The table below lists the gap between filled and empty levels, distance to the site's neighbours and maximum atomic spin moment of 10 point defects in crystals that contain tantalum. All values were calculated with r2SCAN+D3(BJ)-ATM in the unnamed code.

| crystal | crystal structure | defect | gap between filled and empty levels (eV) | mean distance to neighbours (Å) | max. spin moment of an atom (μB) |
|---|---|---|---|---|---|
| Ta2O5 | Pmmn | 5% C | 0.795 | 2.1648 | 0.03 |
| YTaO4 | P2/c | Sr-doped, cell of 24 atoms | 0.000 | 2.5002 | 0.09 |
| CaTa4O11 | P6_322 | Zr-doped, cell of 32 atoms | 0.553 | 2.0800 | 0.41 |
| Ca2Ta2O7 | Fd-3m | P-doped, cell of 44 atoms | 0.484 | 2.3701 | 0.45 |
| TaVO5 | P2_1/m | 5% N | 0.565 | 1.6617 | 0.51 |
| Ba2LaTaO6 | R-3 | P-doped, cell of 30 atoms | 0.264 | 2.5690 | 0.52 |
| Ta3S5 | P1 | 10% Cl | 0.000 | 2.5378 | 0.55 |
| LiTaO3 | R3c | 12.5% Ga | 0.668 | 1.9681 | 0.56 |
| LaTaO4 | Cmc2_1 | Sn-doped, cell of 24 atoms | 0.830 | 2.0465 | 0.66 |
| K2TaNbO6 | P4/mmm | Ru-doped, cell of 40 atoms | 0.827 | 1.9646 | 1.49 |

The distance to the site's neighbours was largest for P-doped Ba2LaTaO6, at 2.5690 Å, and smallest for TaVO5 with 5% N, at 1.6617 Å. The gap between filled and empty levels and the distance to the site's neighbours tended to move in opposite directions: where the gap between filled and empty levels was larger, the distance to the site's neighbours was usually smaller. A comparison of Sn-doped LaTaO4 and TaVO5 with 5% N gave a contrary result: Sn-doped LaTaO4 had a larger gap between filled and empty levels (0.830 eV, against 0.565 eV for TaVO5 with 5% N), but its distance to the site's neighbours was larger (2.0465 Å, against 1.6617 Å).